# Mean nearest-neighbour distance and density in crystals of space group Pmm2 that contain chlorine

Calculations with PBEsol in VASP gave the mean nearest-neighbour distance and density of 15 crystals of space group Pmm2 that contain chlorine. The table shows the results. The mean atomic mass is not a calculated result. It follows from the formula.

| crystal | mean nearest-neighbour distance (Å) | mean atomic mass (u) | density (g/cm³) |
|---|---|---|---|
| RbNaLi2Cl6 | 2.6008 | 34 | 2.40 |
| MgCrPCl | 2.4049 | 36 | 2.68 |
| CaMgAsCl | 2.6380 | 44 | 3.08 |
| Ca6As2IBr3Cl2 | 2.8743 | 59 | 3.41 |
| TiHClO | 1.6423 | 25 | 3.46 |
| Cs2Sn2Br3Cl3 | 2.9909 | 85 | 3.93 |
| CsSnIBrCl | 3.0574 | 99 | 4.09 |
| V2Sb2P3Cl3 | 2.3774 | 54 | 4.20 |
| Ga2Sb2P3Cl3 | 2.4038 | 58 | 4.28 |
| CsGeI2Cl | 2.8958 | 99 | 4.37 |
| Cs2Pb2Br3Cl3 | 3.0261 | 103 | 4.48 |
| Cs2Pb2IBr2Cl3 | 3.0599 | 107 | 4.54 |
| Fe2Sb2P3Cl3 | 2.3172 | 55 | 4.68 |
| SrCdAsCl | 2.8697 | 78 | 4.99 |
| CuAuICl | 2.4692 | 106 | 6.90 |

The smallest mean nearest-neighbour distance belongs to TiHClO (1.6423 Å). The largest belongs to Cs2Pb2IBr2Cl3 (3.0599 Å). Crystals with a higher mean atomic mass mostly have a larger mean nearest-neighbour distance as well. An exception is Fe2Sb2P3Cl3. Its mean atomic mass of 55 u is higher than the 34 u of RbNaLi2Cl6. Its mean nearest-neighbour distance of 2.3172 Å is smaller than the 2.6008 Å of RbNaLi2Cl6. CuAuICl likewise goes against the tendency when set beside Ca6As2IBr3Cl2. Its mean atomic mass of 106 u exceeds the 59 u of Ca6As2IBr3Cl2. However, the mean nearest-neighbour distance of CuAuICl is smaller: 2.4692 Å, against 2.8743 Å for Ca6As2IBr3Cl2.